We calculated the minimum direct gaps of 17 crystals that contain germanium with HSEsol, running the calculations in VASP 6.6.1. The table gathers the results. The structures used here were relaxed beforehand with rev-vdW-DF2, another method. The mean atomic mass is listed for convenience. It is taken from the formula, not from the calculations.

```
crystal              minimum direct gap (eV)  mean atomic mass (u)
GeSb2Te4 (R3m)                         0.436                118.08
Ge2Sb2Te5 (P-3m1)                      0.479                114.09
GaGe2SbSe5 (P3m1)                      0.565                 81.29
YGeSb3Te7 (P3m1)                       0.637                118.33
Sc2GeSb2Se7 (P-3m1)                    0.719                 79.90
GeBi2Te2Se2 (R3m)                      0.773                129.10
InGe2SbTe5 (P3m1)                      0.873                113.32
LaGe2SbTe5 (P3m1)                      0.940                115.99
GeBi3SbS7 (P3m1)                       0.941                 87.15
AlGe2SbS5 (P3m1)                       0.967                 50.48
Ge2Sn2Te2SeS (Pm)                      0.985                 93.61
GeSnSe2 (Pmn2_1)                       1.170                 87.32
Y2Ge2Te5 (P-3m1)                       1.269                106.79
GePbO2 (Cm)                            2.391                 77.96
TiGeO3 (R-3)                           2.479                 33.70
MgGeO2 (Cm)                            2.722                 32.23
GeSnO2 (Cm)                            2.961                 55.83
```

Sort the rows by minimum direct gap and the mean atomic mass mostly drops as you go, so a larger minimum direct gap usually means a lower mean atomic mass. The trend breaks for LaGe2SbTe5 and GaGe2SbSe5: LaGe2SbTe5 has a larger minimum direct gap (0.940 eV, against 0.565 eV for GaGe2SbSe5), but the mean atomic mass of LaGe2SbTe5 is higher, at 115.99 u against 81.29 u. Even with nearly equal minimum direct gap, at 0.967 eV for AlGe2SbS5 and 0.985 eV for Ge2Sn2Te2SeS, the two crystals differ clearly in mean atomic mass, which is 50.48 u and 93.61 u.